Young's moduli of crystals that contain zinc

The Young's moduli tabulated here were calculated for 12 crystals that contain zinc. The calculations used SevenNet-0 and were run in SevenNet. Of the quantities tabulated, only the mean atomic mass is obtained from the formula rather than calculated.

```
crystal         structure  mean atomic mass (u)  Young's modulus (GPa)
HfZnCu2S4           I-42m                  62.4                  50.01
MgZnGaCuS4            I-4                  43.9                  69.97
Mg6Zn3CdO10            Pm                  30.7                 171.59
Zn2Hg2Te3Se          Pmm2                 124.2                  32.82
Sc2ZnO4            spinel                  31.3                 162.51
ZnCuO2              F-43m                  40.2                  66.06
Zn2Co3Ni3C2          R-3m                  50.8                 158.49
Ba2Ca2Li3MgZn4         Pm                  55.1                  18.87
Zn2CuO3              P3m1                  40.4                  77.96
ZnTe               P6_422                  96.5                  38.37
ZnAl4CdO8              Cm                  29.6                 115.20
Zn2AlCuTe4           Ama2                  91.5                  43.76
```

Crystals with a higher Young's modulus tend, on the whole, to have a lower mean atomic mass. An exception is Zn2Co3Ni3C2 compared with ZnCuO2: although the Young's modulus of Zn2Co3Ni3C2 is higher (158.49 GPa against 66.06 GPa), its mean atomic mass is higher (50.8 u against 40.2 u). In the same way, although the Young's modulus of Sc2ZnO4 (162.51 GPa) is higher than that of ZnAl4CdO8 (115.20 GPa), the mean atomic mass of Sc2ZnO4 (31.3 u) is higher than that of ZnAl4CdO8 (29.6 u). Splitting the table, the 3 entries that contain tellurium average 38.32 GPa in Young's modulus, compared with 98.96 GPa for the others.